**Change in volume per atom and maximum gap near the Fermi level of point defects in crystals that contain tin**

The values in this table were calculated, not taken from elsewhere: change in volume per atom and maximum gap near the Fermi level for 12 point defects in crystals that contain tin, from PBEsol runs in VASP.

```
crystal	crystal structure	defect	change in volume (%)	max. gap near the Fermi level (eV)
HfGe2SnO8	I-4	6.25% F	3.22	1.92
TiSn3S8	R-3m	Br-doped, cell of 24 atoms	1.95	0.57
NaSn2BiO6	R3	Sb-doped, cell of 30 atoms	1.60	1.41
BaSnO3	cubic perovskite	Sb-doped, cell of 35 atoms	1.28	0.22
Sc2ZnSnO6	R3	8.33% N	0.82	2.00
MgSnO3	R-3	Ga-doped, cell of 40 atoms	0.54	2.32
TiPtSn	half-Heusler	Ta-doped, cell of 24 atoms	0.49	0.86
Hf2SiSnO8	I-4m2	Zr-doped, cell of 24 atoms	0.47	3.49
Si3SnC4	R3m	B-doped, −0.5% biaxial strain in the (111) plane, cell of 32 atoms	0.06	1.22
Cs2SnI6	Fm-3m	In-doped, cell of 36 atoms	-0.11	0.71
Cs2SnBr6	Fm-3m	4.17% Se	-0.43	0.57
Sn2SeS3	Imm2	Al-doped, cell of 24 atoms	-2.81	0.28
```

There was no clear trend between the change in volume per atom and the maximum gap near the Fermi level in this set. Taking only the 6 crystals that contain oxygen, I got a mean maximum gap near the Fermi level of 1.89 eV. The others gave a mean of 0.70 eV. Zr-doped Hf2SiSnO8 had the largest maximum gap near the Fermi level in the table (3.49 eV), and Sb-doped BaSnO3 had the smallest maximum gap near the Fermi level (0.22 eV).